**Table of calculated density of states near the Fermi level and Fermi velocity for crystals of the CsCl type**

For 11 crystals of the CsCl type, the density of states near the Fermi level and Fermi velocity were calculated with LDA using Elk. The results are collected in the following table. The crystal structures used in these calculations had previously been relaxed with r2SCAN. The mean atomic mass requires no calculation of the crystal, as it is fixed by the chemical formula.

```
crystal  mean atomic mass (u)  DOS within 0.2 eV of the Fermi level (states/eV per atom)  mean Fermi velocity (×10⁵ m/s)
TiMo                    71.91                                                       1.74                            4.22
NbPt                   143.99                                                       1.51                            4.49
TiNi                    53.28                                                       1.42                            3.36
TiPt                   121.47                                                       1.41                            3.95
AgPt                   151.48                                                       1.25                            3.13
MnNi                    56.82                                                       0.81                            3.48
ScNi                    51.82                                                       0.66                            6.06
GaPt                   132.40                                                       0.43                            7.66
AlPt                   111.03                                                       0.34                            9.40
AlPd                    66.70                                                       0.32                            9.93
TiRu                    74.47                                                       0.27                            6.67
```

No crystal in the table exceeds the density of states near the Fermi level of TiMo, which is 1.74 states/eV per atom, and none falls below that of TiRu, which is 0.27 states/eV per atom. In general, the density of states near the Fermi level is lower where the Fermi velocity is higher, with some exceptions. The tendency does not hold for TiMo and AgPt: with 4.22 ×10⁵ m/s the Fermi velocity of TiMo is higher than the 3.13 ×10⁵ m/s of AgPt, while the density of states near the Fermi level of TiMo, 1.74 states/eV per atom, is higher than that of AgPt, 1.25 states/eV per atom.